**Calculated refractive indices at 589 nm with excitons of crystals that contain tin**

We calculate the refractive indices at 589 nm with excitons of 15 crystals that contain tin with HSE06+BSE, using VASP, and collect the results in the table below. Before these calculations, another method, r2SCAN, relaxed the structures. The mean atomic mass is not a result of the calculations. It follows directly from the formula.

| crystal | mean atomic mass (u) | refractive index at 589 nm, with excitons |
|---|---|---|
| Hf3SnO8 (P-43m) | 65.18 | 2.27 |
| HfSnO4 (P2_1/c) | 60.20 | 2.06 |
| Ba2ZrSnO6 (Fm-3m) | 58.06 | 2.16 |
| HfSn3O8 (C222) | 55.22 | 2.00 |
| Sr6SnO8 (Fm-3m) | 51.49 | 1.92 |
| SnO2 (Pbcn) | 50.24 | 2.14 |
| TiSnO3 (P4mm) | 42.91 | 2.67 |
| Zr2GeSnO8 (I-4) | 41.81 | 2.22 |
| Ge3SnO8 (Immm) | 38.72 | 2.02 |
| MgSnO3 (Cmcm) | 38.20 | 2.02 |
| Ca2SnO4 (Pbam) | 37.55 | 1.98 |
| Mg2GeSnO6 (R3) | 33.59 | 1.95 |
| Mg2SnO4 (Pbam) | 33.05 | 1.89 |
| Si3SnO8 (C2/m) | 27.58 | 1.86 |
| Si3SnO8 (Cmmm) | 27.58 | 1.84 |

Of all entries, TiSnO3 shows the highest refractive index at 589 nm with excitons (2.67) and Si3SnO8 (Cmmm) the lowest (1.84). As the mean atomic mass rises, the refractive index at 589 nm with excitons tends to rise too. The tendency breaks for HfSnO4 and TiSnO3. With 60.20 u against 42.91 u, the mean atomic mass of HfSnO4 is higher, yet its refractive index at 589 nm with excitons (2.06) is lower than that of TiSnO3 (2.67).